Overview of the calculated mean nearest-neighbour distance, formation energy and density of states near the Fermi level of crystals of space group P2/m

Listed below are the mean nearest-neighbour distance, formation energy and density of states near the Fermi level of 8 crystals of space group P2/m, as calculated with r2SCAN in VASP.

| crystal | mean nearest-neighbour distance (Å) | formation energy (eV/atom) | DOS within 0.2 eV of the Fermi level (states/eV per atom) |
|---|---|---|---|
| NbMo3N4 | 2.1815 | -0.6948 | 0.47 |
| Zr2TiMoN4 | 2.1875 | -1.5506 | 0.32 |
| Al6Cu2Ir | 2.5000 | -0.2950 | 0.31 |
| Cu5Pt | 2.5187 | -0.0850 | 0.29 |
| HfWTe2Se2 | 2.6549 | -0.5906 | 0.55 |
| NiAu3Sn4 | 2.6844 | -0.1509 | 0.35 |
| TaW2Mo | 2.7445 | -0.0806 | 0.35 |
| Ta5W3 | 2.7589 | -0.0864 | 0.73 |

The largest mean nearest-neighbour distance in the table is found for Ta5W3 (2.7589 Å), and the smallest mean nearest-neighbour distance for NbMo3N4 (2.1815 Å). Crystals with a higher formation energy tend to have a larger mean nearest-neighbour distance as well. The tendency does not hold for Cu5Pt and NiAu3Sn4. With a formation energy of -0.0850 eV/atom, Cu5Pt exceeds NiAu3Sn4 (-0.1509 eV/atom), but its mean nearest-neighbour distance, 2.5187 Å, is smaller than that of NiAu3Sn4, 2.6844 Å.